Computed density of states near the Fermi level and electron mean free path at 300 K of crystals of space group Cmmm

Below are calculated density of states near the Fermi level and electron mean free path at 300 K for 14 crystals of space group Cmmm. The calculations used r2SCAN and ran in the unnamed plane-wave code.

```
crystal   DOS within 0.2 eV of the Fermi level (states/eV per atom)  electron mean free path at 300 K (nm)
Zr3TaC4                                                        0.19                                    9.3
CuAu3                                                          0.28                                   23.2
Al3CuRu2                                                       0.30                                   14.4
Al7Cu                                                          0.32                                   15.4
TaNbMo4                                                        0.41                                   22.1
In3Ni2Cu                                                       0.42                                   17.4
NiCu3                                                          0.52                                   30.6
Nb3Au                                                          0.70                                    5.9
V5Ir                                                           0.73                                    7.3
TaW                                                            0.73                                   10.0
V5Sn                                                           0.86                                    2.3
VW                                                             0.91                                    7.9
TaNb                                                           1.34                                    2.7
Pt3Rh                                                          1.78                                    3.9
```

Pt3Rh has the highest density of states near the Fermi level in the table, at 1.78 states/eV per atom. Zr3TaC4 has the lowest, at 0.19 states/eV per atom. There is a clear trend. A longer electron mean free path at 300 K tends to come with a lower density of states near the Fermi level. A few crystals may break it.

Not every crystal fits. NiCu3 has a longer electron mean free path at 300 K than Zr3TaC4, 30.6 nm against 9.3 nm. Yet its density of states near the Fermi level is higher, 0.52 states/eV per atom against 0.19 states/eV per atom. On average, the density of states near the Fermi level is 0.37 states/eV per atom for the 5 crystals that contain copper, and 0.85 states/eV per atom for the others.